Table of density of states near the Fermi level and mean nearest-neighbour distance for crystals that contain gallium

The calculations used LDA as implemented in SIESTA. They were carried out for 9 crystals that contain gallium. The table gives the resulting density of states near the Fermi level and mean nearest-neighbour distance.

| crystal | DOS within 0.2 eV of the Fermi level (states/eV per atom) | mean nearest-neighbour distance (Å) |
|---|---|---|
| SrGa2Ag3 (P6/mmm) | 0.48 | 2.78 |
| GaSbTeSe2 (R3m) | 0.15 | 2.76 |
| Ga2Ge2Se5 (P-3m1) | 0.16 | 2.64 |
| GaS (rock salt) | 0.39 | 2.59 |
| GaMo3 (Pm-3n) | 0.44 | 2.52 |
| GaSbAsN (R3m) | 0.41 | 2.30 |
| GaInSbN (Pmc2_1) | 0.12 | 2.19 |
| AlGa4As3N2 (R3m) | 0.07 | 2.16 |
| Ga4AsN3 (Cm) | 0.07 | 2.01 |

Split the table into the 4 crystals that contain nitrogen and the others. The mean density of states near the Fermi level is 0.17 states/eV per atom in the first group. It is 0.32 states/eV per atom in the second. Where the density of states near the Fermi level is higher, the mean nearest-neighbour distance is mostly larger too. An exception appears with GaMo3 and GaSbTeSe2. With 0.44 states/eV per atom, GaMo3 has the higher density of states near the Fermi level, while GaSbTeSe2 has 0.15 states/eV per atom. The mean nearest-neighbour distance of GaMo3, 2.52 Å, is smaller than the 2.76 Å of GaSbTeSe2.